# Crystals of space group R3m that contain arsenic: lattice parameter a and band gap

For 6 crystals of space group R3m that contain arsenic, the table gives the lattice parameter a and band gap as obtained from PW91 calculations carried out with GPAW 26.7.0. The column with the mean atomic mass is taken from the formula of each crystal rather than computed.

| crystal | a (Å) | mean atomic mass (u) | band gap (eV) |
|---|---|---|---|
| Al2AsP | 3.970 | 40.0 | 1.426 |
| GaAlAs2 | 4.063 | 61.6 | 0.662 |
| Ga2AsP | 3.993 | 61.3 | 0.650 |
| AlBAs2 | 3.718 | 46.9 | 0.451 |
| AlGaSbAs | 4.218 | 73.3 | 0.268 |
| In2AsP | 4.284 | 83.9 | 0.000 |

The lattice parameter a ranges from 3.718 Å for AlBAs2 to 4.284 Å for In2AsP. The mean atomic mass and the lattice parameter a go roughly hand in hand: a higher mean atomic mass usually comes with a larger lattice parameter a. AlBAs2 and Al2AsP show that the rule can fail. The mean atomic mass is higher for AlBAs2 (46.9 u) than for Al2AsP (40.0 u), whereas the lattice parameter a is smaller for AlBAs2 (3.718 Å) than for Al2AsP (3.970 Å). The series Al2AsP 3.970 Å, Ga2AsP 3.993 Å, In2AsP 4.284 Å replaces a single element by the next one down its group, and each step raises the lattice parameter a.

The band gaps from PW91 are, as a rule, smaller than measured band gaps.